**Density, mean nearest-neighbour distance and maximum atomic spin moment across crystals of space group P4_2/mnm**

The rows hold 11 crystals of space group P4_2/mnm. Their density, mean nearest-neighbour distance and maximum atomic spin moment are calculated values, obtained with PBE in VASP.

```
crystal,density (g/cm³),mean nearest-neighbour distance (Å),max. spin moment of an atom (μB)
MnO2,5.049,1.8919,2.7
CrO2,4.822,1.9090,2.1
NiO,5.201,1.9195,1.4
Cr2TeO6,5.630,1.9710,2.8
CrF2,3.876,1.9786,3.6
FeF2,4.168,1.9966,3.6
Ta2NiO6,8.220,2.0018,1.6
NiF2,4.669,2.0208,1.6
CoF2,4.485,2.0270,2.6
MnF2,3.816,2.1181,4.5
Zn3Co,6.771,2.3526,0.1
```

Where the density is higher, the maximum atomic spin moment is mostly smaller. Cr2TeO6 and NiF2 go against this. Cr2TeO6 has the higher density (5.630 g/cm³ against 4.669 g/cm³) but the larger maximum atomic spin moment (2.8 μB against 1.6 μB).

No crystal in the table exceeds MnF2 in maximum atomic spin moment, at 4.5 μB. None falls below Zn3Co, at 0.1 μB. The crystals that contain fluorine, 5 of them, have a mean maximum atomic spin moment of 3.2 μB. For those that do not, it is 1.8 μB.